### Sheets that contain tungsten compared by ionisation energy and minimum direct gap

For 15 sheets that contain tungsten, the ionisation energy and minimum direct gap were calculated with PBE, using CP2K, and the results are collected in the following table. Prior to these calculations, all structures were relaxed with PBE+D3(BJ).

```
crystal	form	ionisation energy (eV)	minimum direct gap (eV)
W2Se3S	2 layers	5.124	1.4
WMoS4	single layer	5.810	1.8
WMoO4	5 layers	6.331	1.5
WMoSe4	3 layers	4.940	1.2
W2MoS6	single layer	5.775	1.8
WS2	turned 180°, S over W	5.121	1.9
W2SeS3	single layer	5.474	1.9
WSe2	single layer	4.987	1.7
WMoTeSe3	2 layers	4.459	1.2
WMo3S8	single layer	5.795	1.8
WSeS	4 layers	4.403	1.7
WS3	2 layers	5.840	1.1
WMoTe4	2 layers	4.663	1.0
WMo2S6	single layer	5.847	1.7
WO2	2 layers	6.542	1.7
```

Within this set of crystals, the minimum direct gap does not appear to depend on the ionisation energy in any systematic way.